The table below gives the longitudinal speed of sound, transverse speed of sound and density of 14 crystals that contain oxygen. I calculated all values with CHGNet 0.3.0 in the chgnet package.

```
crystal     structure  longitudinal speed of sound (km/s)  transverse speed of sound (km/s)  density (g/cm³)
LaLu2FeO6        Amm2                                 5.2                             2.403              8.0
Fe2RuBiO6          R3                                 4.4                             2.026              7.1
HfGeO4          I-4m2                                 5.7                             2.101              6.9
BaHfSO2        P4/mmm                                 4.9                             2.604              6.9
NaLuCo4O8       F-43m                                 5.1                             2.102              6.2
Zn2CdO3        Cmc2_1                                 5.0                             2.160              5.9
AlCoAgO3         Imm2                                 4.8                             1.913              5.7
Fe3TeO6            R3                                 5.1                             2.167              5.5
CrReO6         P4/mmm                                 7.0                             3.908              5.3
Mg3NiO4         Pm-3m                                 7.3                             4.027              4.3
Cs2KScV2O8       P3m1                                 4.3                             2.237              3.8
CO2          P4_12_12                                 8.6                             5.566              3.1
K4ZrCO6          Imm2                                 4.3                             2.065              2.7
SiO2           P3_221                                 6.3                             3.973              2.4
```

Where one crystal has a higher longitudinal speed of sound than another, its transverse speed of sound is in most cases higher too. HfGeO4 does not fit this tendency: its longitudinal speed of sound is higher than that of BaHfSO2 (5.7 km/s against 4.9 km/s), yet its transverse speed of sound is lower (2.101 km/s against 2.604 km/s).